Table of ionisation energy, mean nearest-neighbour distance, minimum direct gap and surface energy for films that contain arsenic

The table lists ionisation energy, mean nearest-neighbour distance, minimum direct gap and surface energy for 12 films that contain arsenic, calculated with PBE in VASP 6.6.1.

| crystal | crystal structure | film | ionisation energy (eV) | mean nearest-neighbour distance (Å) | minimum direct gap (eV) | surface energy (J/m²) |
|---|---|---|---|---|---|---|
| InBBiAs(11-20) | R3m | 4.1 Å | 4.722 | 2.251 | 1.01 | 0.30 |
| AlGa2InAs4(11-20) | R3m | 10.3 Å | 4.989 | 2.496 | 0.88 | 0.52 |
| In3AsP2(100) | I-4m2 | 8.5 Å | 5.080 | 2.575 | 1.01 | 0.52 |
| GaAs(110) | zinc blende | 18.4 Å | 4.878 | 2.478 | 0.66 | 0.57 |
| Al3SbAsP(11-20) | P3m1 | 8.2 Å | 5.127 | 2.445 | 1.17 | 0.57 |
| Al2AsP(11-20) | R3m | 4.0 Å | 5.830 | 2.348 | 2.22 | 0.62 |
| Al5As2N3(100) | I-4m2 | 3.5 Å | 3.731 | 1.996 | 0.22 | 0.62 |
| CaCd2As2(11-20) | P-3m1 | 6.7 Å | 4.401 | 2.768 | 0.20 | 0.63 |
| AlIn2AsP2(100) | Imm2 | 6.2 Å | 5.332 | 2.454 | 0.98 | 0.66 |
| Al4AsP3(010) | Cm | 3.9 Å | 5.928 | 2.320 | 2.28 | 0.66 |
| Al2GaAs2P(100) | Imm2 | 8.0 Å | 5.374 | 2.394 | 1.47 | 0.70 |
| Al6SbAs4P(010) | Cm | 12.3 Å | 5.172 | 2.451 | 1.28 | 0.71 |

No crystal here exceeds the ionisation energy of Al4AsP3(010), which is 5.928 eV, and none falls below that of Al5As2N3(100), which is 3.731 eV. Crystals with a higher ionisation energy mostly have a larger minimum direct gap as well. AlGa2InAs4(11-20) and InBBiAs(11-20) go against this. The ionisation energy is 4.989 eV for AlGa2InAs4(11-20) and 4.722 eV for InBBiAs(11-20), while the minimum direct gap is 0.88 eV for AlGa2InAs4(11-20) and 1.01 eV for InBBiAs(11-20), so AlGa2InAs4(11-20) has the smaller minimum direct gap despite its higher ionisation energy. Averaged over the 7 crystals that contain phosphorus, the ionisation energy is 5.406 eV, against 4.544 eV for the rest.